# Computed work function, density of states near the Fermi level and maximum atomic spin moment of selected films that contain cobalt

For 16 films that contain cobalt, the work function, density of states near the Fermi level and maximum atomic spin moment given here were calculated with LDA, using SIESTA 5.4.2. Relaxation of the crystal structures had been carried out beforehand with PBE.

```
crystal         crystal structure                    film  work function (eV)  DOS within 0.2 eV of the Fermi level (states/eV per atom)  max. spin moment of an atom (μB)
Al6CoIr5(010)                Cmmm                  12.7 Å               5.141                                                      0.336                             0.000
BaCo2As2(101)              I4/mmm                   7.6 Å               3.643                                                      0.578                             0.001
Co3Mo(0001)              P6_3/mmc                   8.2 Å               5.128                                                      1.232                             0.619
Ta2CoMo(110)              Heusler                   6.7 Å               4.552                                                      1.053                             0.646
Co2B(101)                  I4/mcm                   6.5 Å               4.745                                                      1.315                             1.186
Co3Ir2(001)                  Immm                  12.9 Å               4.897                                                      1.586                             1.554
CoRh(110)                  P4/mmm                   5.6 Å               4.938                                                      1.848                             1.776
CoAg(10-10)                  R-3m                   4.7 Å               4.828                                                      1.536                             1.893
Co2Pt3Rh(101)              P4/mmm                  10.6 Å               5.029                                                      1.563                             2.002
FeCoNi2B2(110)               Fmm2                   5.4 Å               4.649                                                      0.982                             2.691
Fe3Co(010)                      –  8 Å, Co at the surface               4.830                                                      0.962                             2.749
Fe6CoCu(010)                    –  8 Å, Cu at the surface               4.818                                                      0.948                             2.755
Fe2Co5(100)                  C2/m                  11.8 Å               4.133                                                      1.214                             2.950
Fe2CoPt(010)                 Immm                   8.5 Å               5.159                                                      1.091                             2.978
Fe2CoNi(010)                   Cm                   6.3 Å               4.255                                                      1.122                             2.991
Fe3Co2Pt(110)              P4/mmm                   7.8 Å               4.836                                                      0.920                             3.026
```

The values of the maximum atomic spin moment and of the work function appear largely unrelated in the present selection. Separating the 7 crystals that contain iron from the others gives mean maximum atomic spin moment values of 2.877 μB and 1.075 μB respectively.